# Density and Fermi velocity of crystals of space group P6/mmm from calculation

Here you find 13 crystals of space group P6/mmm with their density and Fermi velocity, each calculated with PBEsol in VASP.

```
crystal	density (g/cm³)	mean Fermi velocity (×10⁵ m/s)
Li2Pd	4.93	8.4
VP2	4.96	5.0
ScGa2	5.97	5.7
LiAg2	7.28	11.1
VGa2	7.46	2.8
NbGa2	8.21	4.6
TaSi2	9.08	8.9
Ni	9.22	1.6
ThGa2	9.54	4.6
Mo	10.18	4.2
HfC2	12.07	9.0
LiAu2	13.08	11.7
Hg2Pb	13.30	10.9
```

The density ranges from 4.93 g/cm³ for Li2Pd up to 13.30 g/cm³ for Hg2Pb. The Fermi velocity and the density show no clear relation in this table.